# Table of formation energy, effective electron mass, bulk modulus and shear modulus for crystals of three elements

This table gives calculated values of the formation energy, effective electron mass, bulk modulus and shear modulus for 8 crystals of three elements, obtained with r2SCAN+D4 in the unnamed code.

| crystal | structure | formation energy (eV/atom) | electron mass (mₑ) | bulk modulus (GPa) | shear modulus (GPa) |
|---|---|---|---|---|---|
| Ag3SI | R3 | −0.2552 | 0.2 | 51 | 11.88 |
| InCuSe2 | P6_3/mmc | −0.3668 | 0.1 | 56 | 9.29 |
| Cu3AgBr4 | P-43m | −0.4494 | 0.2 | 47 | 5.03 |
| Ga2TeSe | P-6m2 | −0.5189 | 0.1 | 27 | 17.18 |
| CuInS2 | P6_3/mmc | −0.5750 | 0.3 | 69 | 13.82 |
| Al2TeSe | P-6m2 | −0.5987 | 0.5 | 26 | 15.90 |
| Na3SI | Pm-3m | −1.3881 | 0.3 | 21 | 13.09 |
| Li3SI | R3 | −1.4848 | 0.4 | 28 | 17.20 |

As a rule, a larger effective electron mass goes with a lower formation energy, though not in every case. Ag3SI and Ga2TeSe run against this tendency. Although the effective electron mass of Ag3SI is larger, 0.2 mₑ as against 0.1 mₑ, its formation energy (−0.2552 eV/atom) is higher than that of Ga2TeSe (−0.5189 eV/atom).